The table lists 12 films that contain aluminium. For each one it gives the work function, surface energy and mean nearest-neighbour distance. All values were calculated with PBEsol in GPAW.

```
crystal         crystal structure    film  work function (eV)  surface energy (J/m²)  mean nearest-neighbour distance (Å)
Al3NiPt(11-20)               P3m1   6.2 Å               4.715                  1.699                                 2.45
AlB2(10-11)                P6/mmm   6.1 Å               4.564                  1.924                                 1.89
TiTaAl4(010)                 Amm2   7.8 Å               4.399                  1.946                                 2.74
Al4CuRh(100)                 I422   9.0 Å               4.394                  1.694                                 2.48
ZrAl3(100)                 I4/mmm   6.0 Å               4.343                  1.883                                 2.82
Al6Cu(100)                   C2/m  16.8 Å               4.237                  1.100                                 2.69
AlGa(100)                    C2/m  18.9 Å               4.161                  0.730                                 2.83
Al5Mo(10-10)               P6_322   8.5 Å               4.152                  2.127                                 2.67
Al2Ga(100)                   C2/m  21.0 Å               4.127                  0.762                                 2.83
LiAl3(111)             Cu3Au type   4.6 Å               3.918                  0.842                                 2.82
BaAlSi(11-20)               P-6m2   8.6 Å               3.354                  0.934                                 2.78
Ba3Al2Si2(100)               Immm   6.4 Å               2.673                  0.836                                 2.86
```

The mean nearest-neighbour distance and the surface energy tend to move in opposite directions. Where the mean nearest-neighbour distance is larger, the surface energy is usually lower. The tendency does not hold for TiTaAl4(010) and Al3NiPt(11-20). With 2.74 Å against 2.45 Å, TiTaAl4(010) has the larger mean nearest-neighbour distance, but with 1.946 J/m² against 1.699 J/m², its surface energy is higher. By mean nearest-neighbour distance, Al6Cu(100) and Al5Mo(10-10) are almost twins, at 2.69 Å and 2.67 Å. By surface energy they are not. It is 1.100 J/m² for Al6Cu(100) and 2.127 J/m² for Al5Mo(10-10).